Effective hole mass, formation energy and effective electron mass for a set of crystals that contain phosphorus

The table lists the effective hole mass, formation energy and effective electron mass of 15 crystals that contain phosphorus, calculated with r2SCAN in VASP 6.6.1.

```
crystal              hole mass (mₑ)  formation energy (eV/atom)  electron mass (mₑ)
Al4GaAsP4 (R3m)                0.35                     -0.6724               0.331
Al6As3P2N (Cm)                 0.40                     -0.6669               0.236
KIn3P2Te2 (P-4m2)              0.92                     -0.5371               0.134
Al7Sb2As2P3 (R3m)              0.28                     -0.5086               0.346
Ga5As2P3 (R3m)                 0.20                     -0.4862               0.202
ZnInPTe (R3m)                  0.19                     -0.4622               0.087
AlGa4In3P8 (Pm)                0.25                     -0.4523               0.150
Al2Ga2SbAs2P (Ama2)            0.20                     -0.4514               0.159
Ga4In4AsP7 (Pm)                0.19                     -0.4187               0.090
AlIn7AsP7 (Pm)                 0.20                     -0.4046               0.086
GaInAsP (Pmm2)                 0.13                     -0.4025               0.061
Ga2In4As5P (Cm)                0.07                     -0.3977               0.028
Ga4SbAsP2 (P-42m)              0.14                     -0.3744               0.087
GaB2As2P (P3m1)                0.24                     -0.1417               0.319
ZnPCN (Fdd2)                   1.50                      0.1248               0.650
```

No crystal in the table exceeds the effective hole mass of ZnPCN (1.50 mₑ), and none falls below that of Ga2In4As5P (0.07 mₑ). A larger effective hole mass is, for most entries, accompanied by a larger effective electron mass. One exception concerns KIn3P2Te2 and GaB2As2P. The effective hole mass is larger for KIn3P2Te2 (0.92 mₑ) than for GaB2As2P (0.24 mₑ), whereas the effective electron mass is smaller for KIn3P2Te2 (0.134 mₑ) than for GaB2As2P (0.319 mₑ). The mean effective hole mass is 0.22 mₑ for the 11 crystals that contain arsenic and 0.71 mₑ for all other crystals in the table.